**Crystals that contain carbon with their calculated minimum optical phonon frequency, density, formation energy and volume per atom**

Listed are 10 crystals that contain carbon and their minimum optical phonon frequency, density, formation energy and volume per atom. The calculations used PET-OMAD-S and were carried out in UPET.

```
crystal,structure,min. optical phonon at Γ (cm⁻¹),density (g/cm³),formation energy (eV/atom),volume per atom (Å³)
TaW5CN5,P3m1,37,15.7,-0.159,10.42
Hf3C2N,Immm,138,13.3,-1.400,11.95
HfTaNbC3,I4mm,126,11.9,-0.803,11.35
TaNbCN,P31m,148,11.4,-0.851,10.96
Zr2Hf2CN3,Imm2,147,10.4,-1.760,11.80
LuAlSnC2,P-4m2,-63,6.7,0.767,17.00
TaSi3Ge3C,P3m1,51,5.5,0.187,18.52
ZrSi2SnC2,P3m1,33,5.2,0.266,15.46
HgSe2C2,Pc,27,4.7,0.602,26.91
Si15C,Amm2,103,2.4,0.075,18.52
```

In most pairs of crystals, the one with the higher formation energy has the lower minimum optical phonon frequency. Not every crystal fits. TaNbCN has the higher formation energy (-0.851 eV/atom, against -1.400 eV/atom for Hf3C2N) but the higher minimum optical phonon frequency (148 cm⁻¹, against 138 cm⁻¹). The formation energy is highest for LuAlSnC2, at 0.767 eV/atom, and lowest for Zr2Hf2CN3, at -1.760 eV/atom. The table lists phonon frequencies. Any negative entry marks an imaginary frequency, and so a structure that is not stable in this form. These are calculated crystals, and the calculations do not show that all of them can be made. Some have never existed outside of paper.